We calculated the band gaps of 7 crystals that contain zinc using revPBE as implemented in VASP, and the results are collected in the following table. Structural relaxation preceded these calculations and was done with PBEsol. The mean atomic mass requires no calculation, as it is fixed by the chemical formula.

```
crystal               mean atomic mass (u)  band gap (eV)
HfZn2SiO6 (R3)                        43.3           3.58
HfZn2GeO6 (R3)                        47.8           3.14
HfZn2SnO6 (R3)                        52.4           2.79
Zn3Ge2As2O2 (I4/mmm)                  58.1           0.00
Sr2Zn3As2O2 (I4/mmm)                  61.5           0.74
BaZn2P2 (I4/mmm)                      66.0           0.00
SrZnGaPt (R3m)                       104.5           0.00
```

In the series HfZn2SiO6 3.58 eV, HfZn2GeO6 3.14 eV, HfZn2SnO6 2.79 eV, in which a single element is replaced by the next one down its group, the band gap decreases at each step. In general, a higher mean atomic mass goes along with a smaller band gap in this set.

This trend does not hold for every pair, however. Of Sr2Zn3As2O2 and Zn3Ge2As2O2, Sr2Zn3As2O2 has the higher mean atomic mass (61.5 u against 58.1 u), yet its band gap (0.74 eV) is larger than that of Zn3Ge2As2O2 (0.00 eV). The 3 crystals that contain hafnium have a mean band gap of 3.17 eV, while the remaining ones average 0.18 eV. Compared with measured values, the band gaps from revPBE are usually smaller. These calculations do not establish that all of the crystals can be made. Some of them exist only on paper.